## Refractive index and volume per atom of crystals that contain calcium, calculated

We calculated refractive index and volume per atom for 10 crystals that contain calcium. The runs used r2SCAN+D4 in the unnamed plane-wave code. Results are in the table. Unlike the other columns, mean atomic mass is not a calculated value. It is set by the formula.

```
crystal  structure  long-wavelength refractive index  volume per atom (Å³)  mean atomic mass (u)
Ca2MgN2         Cc                             2.443                 15.98                  26.5
CaO      rock salt                             1.878                 13.69                  28.0
CaF2          Pnnm                             1.424                 15.74                  26.0
CaI2          Pnnm                             1.898                 40.95                  98.0
CaMg5N4         C2                             2.374                 12.80                  21.8
Ca3N2         R-3c                             2.446                 17.95                  29.6
CaF2      fluorite                             1.482                 13.33                  26.0
Sr3CaO4      Pm-3m                             1.879                 16.30                  45.9
SrCa3O4      Pm-3m                             1.879                 14.62                  34.0
CaBr2         Pnnm                             1.747                 32.45                  66.6
```

The refractive index of Ca3N2 is the highest in the set (2.446). The refractive index of CaF2 (Pnnm) is the lowest (1.424). In this table the refractive index and the volume per atom show no clear relation. A similar refractive index does not mean a similar volume per atom. CaI2 and SrCa3O4 show 1.898 and 1.879, but 40.95 Å³ and 14.62 Å³.